HSE06 calculations in VASP gave the band gaps listed here for 16 crystals that contain oxygen. The geometries used here were relaxed with r2SCAN beforehand. The mean atomic mass column is derived from the formula, not computed.

| crystal | structure | band gap (eV) | mean atomic mass (u) |
|---|---|---|---|
| BiO2 | rutile | 0.0 | 80.3 |
| PbO2 | rutile | 0.0 | 79.7 |
| Ba3In2O6 | I4/mmm | 2.1 | 67.1 |
| Ba2SnO4 | I4/mmm | 4.4 | 65.3 |
| La2AlBiO6 | P4/mmm | 0.0 | 61.0 |
| La2TaAlO7 | Cmmm | 2.0 | 54.3 |
| HfGeO4 | P4/nbm | 5.9 | 52.5 |
| CaZrTiPbO6 | F-43m | 4.1 | 48.2 |
| LiTaO3 | R-3 | 6.0 | 47.2 |
| Zr2HfTiO8 | Cmm2 | 4.2 | 44.7 |
| TiSnO3 | P2_1/m | 3.2 | 42.9 |
| BaSrTi2O6 | Pmm2 | 3.4 | 41.7 |
| Ge2SnO6 | C222 | 4.5 | 40.0 |
| ScVO4 | Cmcm | 4.6 | 26.6 |
| TiSiO4 | P-6m2 | 5.6 | 23.3 |
| Al2O3 | C2/m | 6.6 | 20.4 |

Where the band gap is larger, the mean atomic mass is usually lower. Compare HfGeO4 and BaSrTi2O6: the band gap of HfGeO4 is larger (5.9 eV against 3.4 eV), but its mean atomic mass is higher (52.5 u against 41.7 u).